Calculated minimum direct gap, formation energy and volume per atom for crystals that contain tin

The values in the following table, the minimum direct gap, formation energy and volume per atom of 9 crystals that contain tin, were obtained from rev-vdW-DF2 calculations in VASP. The mean atomic mass in the table is not a result of the calculations but follows directly from the formula.

```json
[
  {"crystal": "GeSnSe2 (Pma2)", "minimum direct gap (eV)": 0.515, "formation energy (eV/atom)": -0.34, "mean atomic mass (u)": 87, "volume per atom (Å³)": 25.954},
  {"crystal": "Zn4SnTeSe4 (R3m)", "minimum direct gap (eV)": 0.737, "formation energy (eV/atom)": -0.39, "mean atomic mass (u)": 82, "volume per atom (Å³)": 25.902},
  {"crystal": "Mg2CdSnS4 (Pmm2)", "minimum direct gap (eV)": 0.299, "formation energy (eV/atom)": -0.73, "mean atomic mass (u)": 51, "volume per atom (Å³)": 24.773},
  {"crystal": "Sn3Se2S4 (P-1)", "minimum direct gap (eV)": 0.992, "formation energy (eV/atom)": -0.45, "mean atomic mass (u)": 71, "volume per atom (Å³)": 24.155},
  {"crystal": "SnPbO2 (P4/nmm)", "minimum direct gap (eV)": 1.673, "formation energy (eV/atom)": -1.34, "mean atomic mass (u)": 89, "volume per atom (Å³)": 19.311},
  {"crystal": "Sn7PbO8 (Cm)", "minimum direct gap (eV)": 1.280, "formation energy (eV/atom)": -1.32, "mean atomic mass (u)": 73, "volume per atom (Å³)": 18.101},
  {"crystal": "ZnSn5O6 (P4mm)", "minimum direct gap (eV)": 1.312, "formation energy (eV/atom)": -1.39, "mean atomic mass (u)": 63, "volume per atom (Å³)": 17.759},
  {"crystal": "SnPbF4 (C222_1)", "minimum direct gap (eV)": 3.281, "formation energy (eV/atom)": -2.40, "mean atomic mass (u)": 67, "volume per atom (Å³)": 17.744},
  {"crystal": "Mg2CdSn5O8 (Pm)", "minimum direct gap (eV)": 1.089, "formation energy (eV/atom)": -1.65, "mean atomic mass (u)": 55, "volume per atom (Å³)": 17.554}
]
```

The largest minimum direct gap belongs to SnPbF4 (3.281 eV) and the smallest to Mg2CdSnS4 (0.299 eV). On the whole, the formation energy is lower where the minimum direct gap is larger, although the rule is not strict. Zn4SnTeSe4 and Mg2CdSnS4 provide a counterexample. The minimum direct gap of Zn4SnTeSe4 is larger (0.737 eV against 0.299 eV), but the formation energy of Zn4SnTeSe4 is higher (-0.39 eV/atom against -0.73 eV/atom). The 3 crystals that contain lead have a mean minimum direct gap of 2.078 eV, against 0.824 eV for the others.